Table 1 gives calculated values of lattice parameters c for 8 crystals of space group Cm that contain bromine. The calculations used PET-MAD-S 1.6 and were run in UPET. Unlike the other columns, the mean atomic mass comes from the formula alone. Calculations of this kind do not show whether all of these crystals can be made. Some of them exist only on paper.

```
crystal       mean atomic mass (u)   c (Å)
InCd2SbS4Br2                 74.94  9.6426
KLi3Tl2I3Br3                 90.76  8.0785
K2Li3TlI3Br3                 76.98  7.9985
Ge4P2IBr                     69.91  7.6369
Ge4As2IBr                    80.90  7.5909
Ge4Sb2IBr                    92.61  7.5628
BaMgBr2F2                    59.91  7.2593
Cu3I2Br                      87.39  7.2221
```

The lattice parameter c ranges from 7.2221 Å for Cu3I2Br to 9.6426 Å for InCd2SbS4Br2. Within this table, the mean atomic mass and the lattice parameter c show no evident correlation. Moving one element down its group gives the series Ge4P2IBr 7.6369 Å, Ge4As2IBr 7.5909 Å, Ge4Sb2IBr 7.5628 Å. The lattice parameter c goes down with each step.